Calculated band gaps of crystals of space group C222

For 9 crystals of space group C222, the table gives the band gaps. These are calculated values, obtained with PBE in GPAW. We did not relax the structures with the same method: that step had already been done with PBEsol. We include the mean atomic mass for reference. It comes from the chemical formula, not from the calculations.

```
crystal        mean atomic mass (u)  band gap (eV)
Sc2GeSnSb2Te8                   110            0.0
CdAuSn8                         126            0.0
TiNbSi3Ge                        50            0.0
Mn2TeSe                          79            0.9
ZrGe3O8                          36            2.6
Hf3TiO8                          59            3.0
Ti2GeO6                          29            3.7
Si4GeSnO12                       28            3.7
Zr3HfO8                          48            4.0
```

As a rule of thumb, a higher mean atomic mass goes with a smaller band gap in this table, with some exceptions. Mn2TeSe and TiNbSi3Ge go against this. Although Mn2TeSe has the higher mean atomic mass of the two (79 u and 50 u), its band gap of 0.9 eV is larger than the 0.0 eV of TiNbSi3Ge. Averaged over the 5 crystals that contain oxygen, the band gap is 3.4 eV, compared with 0.2 eV for the remaining crystals. The band gaps here come from PBE, which usually gives smaller values than measurement does.